# Change in volume per atom and distance to the site's neighbours for a set of point defects in crystals that contain mercury

For this part of the work we calculated the change in volume per atom and distance to the site's neighbours of 13 point defects in crystals that contain mercury, using PET-OMAD-S as implemented in UPET, and the results are collected in the table below.

| crystal | crystal structure | defect | change in volume (%) | mean distance to neighbours (Å) |
|---|---|---|---|---|
| HgS | zinc blende | Li-doped, cell of 32 atoms | -1.65 | 2.408 |
| ZnHgTeS | P3m1 | Ag-doped, cell of 32 atoms | -0.84 | 2.503 |
| ZnHg3Te4 | P-43m | 16.7% Al | -0.78 | 2.691 |
| In3Ag3Hg2Te8 | P-4 | Al-doped, cell of 32 atoms | -0.73 | 2.657 |
| Mg2Zn2Hg3Te7 | Cm | 14.3% Sb | -0.64 | 2.730 |
| Cu2HgSnS4 | I-42m | Cd-doped, cell of 32 atoms | -0.13 | 2.526 |
| HgTe | P3_121 | Bi-doped, cell of 24 atoms | -0.13 | 2.914 |
| CaHgSO | P6_3mc | Y-doped, +1.6% biaxial strain in the (0001) plane, cell of 32 atoms | 0.28 | 2.204 |
| HgCdTe2 | P-4m2 | 12.5% In | 0.66 | 2.830 |
| InHgPt | P4_2/mmc | 25% Au | 1.75 | 2.828 |
| Hg4TeS3 | P-4m2 | 6.25% Bi | 1.95 | 2.707 |
| Mg2HgTe2Se | I-4m2 | Bi-doped, cell of 30 atoms | 2.18 | 3.014 |
| LiHg3 | P6_3/mmc | In-doped, +1.2% biaxial strain in the (0001) plane, cell of 24 atoms | 2.35 | 3.144 |

Among these crystals, In-doped LiHg3 has the largest distance to the site's neighbours, at 3.144 Å, while Y-doped CaHgSO has the smallest, at 2.204 Å. On the whole, crystals with a larger change in volume per atom also tend to have a larger distance to the site's neighbours, although the trend is not without exceptions. This tendency does not hold everywhere. Y-doped CaHgSO has a larger change in volume per atom than ZnHg3Te4 with 16.7% Al (0.28 % against -0.78 %), yet its distance to the site's neighbours of 2.204 Å is smaller than the 2.691 Å of ZnHg3Te4 with 16.7% Al. The 5 crystals that contain sulfur have a mean distance to the site's neighbours of 2.470 Å, against 2.851 Å for the remaining ones.